For 10 crystals that contain silicon, the table gives the densities of states near the Fermi level as calculated with revPBE in SIESTA 5.4.2. Before the calculations, each structure was relaxed with PBE. The mean atomic mass is not computed but derived from the chemical formula.

| crystal | mean atomic mass (u) | DOS within 0.2 eV of the Fermi level (states/eV per atom) |
|---|---|---|
| Si5C (P3m1) | 25 | 0.090 |
| Pt3RuSi3Ge (Pm) | 105 | 0.218 |
| Si2GeC (R3m) | 35 | 0.221 |
| PdPt3Si2Ge2 (Pm) | 112 | 0.263 |
| LuNbSi2 (Pmc2_1) | 81 | 0.264 |
| HfTiSi2 (Pmn2_1) | 71 | 0.276 |
| TiPt2IrSi4 (Pm) | 93 | 0.353 |
| Ni2SiGe (P2_1) | 55 | 0.391 |
| ZrTiSi2 (Pmm2) | 49 | 0.524 |
| VWSi (I4mm) | 88 | 0.811 |

VWSi has the highest density of states near the Fermi level in the table (0.811 states/eV per atom), and Si5C has the lowest density of states near the Fermi level (0.090 states/eV per atom). In this set, the mean atomic mass does not follow the density of states near the Fermi level in any clear way.